The table lists the change in volume per atom and distance to the site's neighbours of 11 point defects in crystals that contain zinc, which we calculate with SevenNet-l3i5 in SevenNet.

| crystal | crystal structure | defect | change in volume (%) | mean distance to neighbours (Å) |
|---|---|---|---|---|
| ZnCd2TeSe2 | P3m1 | 12.5% Bi | 2.7 | 2.860 |
| ZnHg4Te5 | R3m | Sb-doped, cell of 30 atoms | -0.5 | 2.770 |
| ZnGeAs2 | I-42d | Cd-doped, cell of 32 atoms | 1.4 | 2.632 |
| ZnCu2SiSe4 | I-4 | Al-doped, cell of 32 atoms | 0.0 | 2.445 |
| MgZn3S4 | P3m1 | 6.25% As | 1.1 | 2.384 |
| Zn3Hg3SeS5 | P3m1 | Ga-doped, cell of 36 atoms | 0.4 | 2.383 |
| MgZn2HgS4 | P3m1 | 25% N | -10.4 | 2.223 |
| MgZn3O4 | P3m1 | 16.7% Li | -0.6 | 2.022 |
| ZnWO4 | P2/c | Ti-doped, cell of 24 atoms | -0.9 | 2.011 |
| MgZnGe2O6 | R3 | 25% Ga | 1.6 | 2.001 |
| MgZn4O5 | R3m | 25% Ga | 2.9 | 1.999 |

Knowing the change in volume per atom of a crystal here says little about its distance to the site's neighbours.